Below are the distance to the site's neighbours and change in volume per atom of 12 point defects in crystals that contain germanium. They were calculated, not measured. The method was PBEsol, and the program was GPAW.

| crystal | crystal structure | defect | mean distance to neighbours (Å) | change in volume (%) |
|---|---|---|---|---|
| Mo3Ge | Pm-3n | 4.17% W | 2.8531 | 0.09 |
| SiGe4Sn | P2_1 | Bi-doped, cell of 36 atoms | 2.7576 | 1.03 |
| Si2GeC | P-4m2 | Bi-doped, cell of 32 atoms | 2.6973 | 1.41 |
| W4Si5Ge3 | Amm2 | 20% Al | 2.6692 | 1.23 |
| W2Si3Ge | Cm | 25% Ga | 2.6569 | 0.05 |
| Si7Ge | Cm | 7.14% Mg | 2.5770 | 3.53 |
| Ge7Sn | P3m1 | 3.57% In | 2.5729 | 1.31 |
| Si7Ge5 | Cm | 14.3% Al | 2.4753 | 2.07 |
| Si5Ge3 | Pm | 10% As | 2.4740 | 0.76 |
| Si2GeN4 | R3m | Se-doped, cell of 28 atoms | 2.2891 | 6.29 |
| Si2Ge3Sn | I-4m2 | 3.7% C | 2.0447 | −2.33 |
| Ge3N4 | P6_3/m | 6.25% O | 1.9292 | 2.00 |

In this table, the change in volume per atom does not follow the distance to the site's neighbours in any clear way. Mo3Ge with 4.17% W has the largest distance to the site's neighbours of the table, 2.8531 Å. Ge3N4 with 6.25% O has the smallest, 1.9292 Å.